All values below are calculated results, not measurements: volume per atom, longitudinal speed of sound, Young's modulus and Debye temperature of 12 crystals that contain tin, obtained with MACE-MPA-0+D3(BJ) using MACE.

<table>
<tr><th>crystal</th><th>volume per atom (Å³)</th><th>longitudinal speed of sound (km/s)</th><th>Young's modulus (GPa)</th><th>elastic Debye temperature (K)</th></tr>
<tr><td>Si3SnO8 (P2/m)</td><td>8.97</td><td>9.7</td><td>410.34</td><td>904</td></tr>
<tr><td>KLaHfSnO6 (P4mm)</td><td>13.65</td><td>6.4</td><td>228.94</td><td>499</td></tr>
<tr><td>SrCaSn2O6 (Fm-3m)</td><td>13.42</td><td>6.9</td><td>221.49</td><td>547</td></tr>
<tr><td>Ba3ZrSn2O9 (Cmmm)</td><td>14.65</td><td>6.2</td><td>214.89</td><td>485</td></tr>
<tr><td>Ga8GeSnO16 (P-1)</td><td>11.45</td><td>6.5</td><td>176.50</td><td>514</td></tr>
<tr><td>SiSn3C4 (P-43m)</td><td>14.50</td><td>6.5</td><td>175.32</td><td>447</td></tr>
<tr><td>Na4Zn2GeSnO8 (P-1)</td><td>11.08</td><td>6.2</td><td>159.29</td><td>524</td></tr>
<tr><td>ZrPdSn (half-Heusler)</td><td>21.05</td><td>4.8</td><td>127.42</td><td>290</td></tr>
<tr><td>LaTaSn2O6 (C2/m)</td><td>15.45</td><td>4.5</td><td>100.93</td><td>313</td></tr>
<tr><td>Ti2SnPbO6 (I4mm)</td><td>13.92</td><td>3.9</td><td>80.60</td><td>316</td></tr>
<tr><td>HfTiSn2S8 (C2/m)</td><td>21.89</td><td>4.6</td><td>74.82</td><td>300</td></tr>
<tr><td>SnSiO4 (C2)</td><td>17.88</td><td>3.8</td><td>38.66</td><td>274</td></tr>
</table>

In most cases, the crystal with the higher Debye temperature has the smaller volume per atom. The tendency breaks for Ba3ZrSn2O9 and Ti2SnPbO6. Although the Debye temperature of Ba3ZrSn2O9 (485 K) is higher than that of Ti2SnPbO6 (316 K), the volume per atom of Ba3ZrSn2O9 (14.65 Å³) is larger than that of Ti2SnPbO6 (13.92 Å³). 9 of the crystals contain oxygen. Their mean volume per atom is 13.39 Å³, compared with 19.15 Å³ for the rest.